## Mean nearest-neighbour distance, density and maximum zone-centre phonon frequency without LO shift of crystals that contain carbon

Each row holds one of 7 crystals that contain carbon, with its mean nearest-neighbour distance, density and maximum zone-centre phonon frequency without LO shift as calculated by MACE-MPA-0 in MACE.

<table>
<tr><th>crystal</th><th>structure</th><th>mean nearest-neighbour distance (Å)</th><th>density (g/cm³)</th><th>max. phonon at Γ, no LO shift (cm⁻¹)</th></tr>
<tr><td>GaIn2W2C</td><td>Amm2</td><td>2.50</td><td>10.5</td><td>399</td></tr>
<tr><td>Mg3RuC4</td><td>Immm</td><td>1.83</td><td>4.1</td><td>1040</td></tr>
<tr><td>Nb3Al3C4</td><td>P3m1</td><td>2.13</td><td>5.3</td><td>620</td></tr>
<tr><td>SrZrCO</td><td>P3m1</td><td>2.19</td><td>4.5</td><td>494</td></tr>
<tr><td>TiWC2</td><td>R-3m</td><td>2.16</td><td>10.4</td><td>658</td></tr>
<tr><td>VW4C5</td><td>P-6m2</td><td>2.17</td><td>13.9</td><td>659</td></tr>
<tr><td>ZrSi3C4</td><td>P3m1</td><td>1.94</td><td>3.9</td><td>779</td></tr>
</table>

Crystals with a larger mean nearest-neighbour distance mostly have a higher density as well. SrZrCO breaks the pattern relative to TiWC2. Its mean nearest-neighbour distance is larger (2.19 Å against 2.16 Å), while its density is lower (4.5 g/cm³ against 10.4 g/cm³). With mean nearest-neighbour distances of 2.19 Å and 2.17 Å, SrZrCO and VW4C5 are almost alike in this respect. Their densities, 4.5 g/cm³ and 13.9 g/cm³, are not. ZrSi3C4 shows the lowest density (3.9 g/cm³), while VW4C5 shows the highest (13.9 g/cm³). For the 3 crystals that contain tungsten, the density averages 11.6 g/cm³, compared with 4.5 g/cm³ for the rest.